The table covers 8 films with (10-10) faces. Its columns give the electron affinity and ionisation energy, computed with HSE06 in the unnamed plane-wave code.

```
crystal            crystal structure    film  electron affinity (eV)  ionisation energy (eV)
Mg3N2(10-10)                P6_3/mmc   9.0 Å                    2.65                     3.9
AlCuO2(10-10)               P6_3/mmc  12.3 Å                    2.62                     5.5
SrNiO3(10-10)                 P6_3mc   4.6 Å                    2.07                     5.3
CsIBr2(10-10)                   R-3m  14.8 Å                    3.61                     6.6
AlAgO2(10-10)               P6_3/mmc   5.0 Å                    3.26                     5.7
ZrGe2O6(10-10)                 P-31m  12.7 Å                    3.62                     8.2
K2Ge2Pb2O7(10-10)                P-3  15.0 Å                    1.80                     5.6
In2S3(10-10)                    R-3c   5.7 Å                    4.26                     7.2
```

Here ionisation energy and electron affinity mostly rise together. A higher ionisation energy usually comes with a larger electron affinity. K2Ge2Pb2O7(10-10) is an exception. Its ionisation energy is higher than that of Mg3N2(10-10) (5.6 eV against 3.9 eV). Yet its electron affinity is smaller: 1.80 eV against 2.65 eV. The highest ionisation energy belongs to ZrGe2O6(10-10), with 8.2 eV. The lowest ionisation energy belongs to Mg3N2(10-10), with 3.9 eV.